## Surface energy and mean nearest-neighbour distance across a set of films that contain oxygen

Using MACE-MPA-0+D3(BJ) in MACE 0.3.16, surface energy and mean nearest-neighbour distance were calculated for 11 films that contain oxygen, and the table gives the results.

```
crystal,crystal structure,film,surface energy (J/m²),mean nearest-neighbour distance (Å)
SiGeO4(001),P2_1/c,7.1 Å,2.0,1.71
ZnCdO2(11-20),P3m1,6.9 Å,0.9,2.00
Sr2HfSnO6(100),I4/m,8.5 Å,1.5,2.12
Sc2TiSiO7(010),Cm,13.0 Å,1.6,1.78
ScInO3(100),C2/m,11.5 Å,1.2,2.07
CaMgO4(001),P2_1/c,7.8 Å,0.9,1.74
KLaTiO4(100),P4/nmm,3.8 Å,0.9,2.07
LiNbO2(11-20),P6_3/mmc,5.7 Å,2.0,2.01
ScGaO3(100),C2/m,12.7 Å,0.8,1.90
KLaTi2O6(100),I-42m,8.2 Å,1.2,2.01
SiO2(110),rutile,6.0 Å,1.2,1.71
```

The mean nearest-neighbour distance hardly separates ZnCdO2(11-20) (2.00 Å) from LiNbO2(11-20) (2.01 Å). Their surface energy, however, does: 0.9 J/m² for ZnCdO2(11-20) and 2.0 J/m² for LiNbO2(11-20). No clear link between the mean nearest-neighbour distance and the surface energy can be seen here.